Young's modulus and mean nearest-neighbour distance in a set of crystals of space group C2/m that contain iridium

Here I have collected Young's modulus and mean nearest-neighbour distance for 7 crystals of space group C2/m that contain iridium. All values were calculated with SevenNet-0, using SevenNet 0.13.0.

```
crystal	Young's modulus (GPa)	mean nearest-neighbour distance (Å)
Y3Ga2Ir2Sb2	60.47	2.70
Cu5Ir	131.49	2.54
Co3NiIr2	190.51	2.52
Mn2NiIr	200.64	2.48
Co5Ir	167.83	2.47
Sr4IrSbO8	107.56	2.15
Sr4IrRuO8	108.07	2.14
```

In this table I see no clear relation between Young's modulus and mean nearest-neighbour distance. The highest Young's modulus in the table belongs to Mn2NiIr (200.64 GPa), the lowest to Y3Ga2Ir2Sb2 (60.47 GPa).

The calculations do not establish that each of these crystals can be made. Some of them are, for now, only on paper.